The table below lists the Fermi velocity and density of states at the Fermi level of 6 crystals of space group P-6m2, calculated with PBE in FLEUR. Unlike the other columns, the mean atomic mass is taken from the formula rather than from the calculations.

| crystal | mean Fermi velocity (×10⁵ m/s) | DOS at the Fermi level (states/eV per atom) | mean atomic mass (u) |
|---|---|---|---|
| HfTiN2 | 4.83 | 0.301 | 63.6 |
| NbVN2 | 3.18 | 0.303 | 43.0 |
| Pd2SnBi | 7.78 | 0.422 | 135.1 |
| Pd2BiAs | 8.07 | 0.449 | 124.2 |
| Pd2BiSb | 8.41 | 0.477 | 135.9 |
| Cd2BiBr | 5.50 | 0.488 | 128.4 |

The lowest Fermi velocity is obtained for NbVN2 (3.18 ×10⁵ m/s) and the highest Fermi velocity for Pd2BiSb (8.41 ×10⁵ m/s). Fermi velocity and mean atomic mass follow each other loosely: the crystals with a higher Fermi velocity are mostly those with a higher mean atomic mass. An exception is found for Pd2BiAs and Pd2SnBi: Pd2BiAs has the higher Fermi velocity of the two (8.07 ×10⁵ m/s against 7.78 ×10⁵ m/s), yet its mean atomic mass is lower (124.2 u against 135.1 u). A mean Fermi velocity of 8.09 ×10⁵ m/s is obtained for the 3 crystals that contain palladium, compared with 4.50 ×10⁵ m/s for the others.